Volume per atom, formation energy and density for a set of crystals that contain tantalum

The table below lists the volume per atom, formation energy and density of 11 crystals that contain tantalum, as calculated with PET-OMat-S in UPET.

```json
[
  {"crystal": "Ta2W4CN5 (P3m1)", "volume per atom (Å³)": 10.54, "formation energy (eV/atom)": -0.4245, "density (g/cm³)": 15.489},
  {"crystal": "Ta3Nb3W2 (Pmmm)", "volume per atom (Å³)": 17.64, "formation energy (eV/atom)": -0.0064, "density (g/cm³)": 13.992},
  {"crystal": "Ta5N6 (P6_3/mcm)", "volume per atom (Å³)": 11.15, "formation energy (eV/atom)": -1.1888, "density (g/cm³)": 13.382},
  {"crystal": "Ta4NbC5 (I4/mmm)", "volume per atom (Å³)": 11.27, "formation energy (eV/atom)": -0.6173, "density (g/cm³)": 12.924},
  {"crystal": "ZrTa (P4/mmm)", "volume per atom (Å³)": 20.59, "formation energy (eV/atom)": 0.2068, "density (g/cm³)": 10.973},
  {"crystal": "TaNbC2 (C2/m)", "volume per atom (Å³)": 11.33, "formation energy (eV/atom)": -0.5856, "density (g/cm³)": 10.912},
  {"crystal": "TiTaMo (Imma)", "volume per atom (Å³)": 16.99, "formation energy (eV/atom)": -0.0576, "density (g/cm³)": 10.581},
  {"crystal": "TaMo3N4 (R-3m)", "volume per atom (Å³)": 10.37, "formation energy (eV/atom)": -0.3181, "density (g/cm³)": 10.502},
  {"crystal": "TaGe (zinc blende)", "volume per atom (Å³)": 24.94, "formation energy (eV/atom)": 1.0271, "density (g/cm³)": 8.441},
  {"crystal": "TaNbAl4Co6 (Pmm2)", "volume per atom (Å³)": 12.82, "formation energy (eV/atom)": -0.4206, "density (g/cm³)": 7.940},
  {"crystal": "TaNb4P5 (R-3m)", "volume per atom (Å³)": 16.52, "formation energy (eV/atom)": -0.5557, "density (g/cm³)": 7.109}
]
```

A tendency can be seen in the table: where the formation energy is higher, the volume per atom is usually larger too. An exception to this is found in TaMo3N4 and TaNbC2. The formation energy of TaMo3N4 is higher (-0.3181 eV/atom against -0.5856 eV/atom), yet its volume per atom is smaller, at 10.37 Å³ compared with 11.33 Å³. Of the crystals listed, TaGe has the largest volume per atom (24.94 Å³), while TaMo3N4 has the smallest volume per atom (10.37 Å³). For the 3 crystals that contain nitrogen, the volume per atom averages 10.69 Å³. The remaining crystals average 16.51 Å³.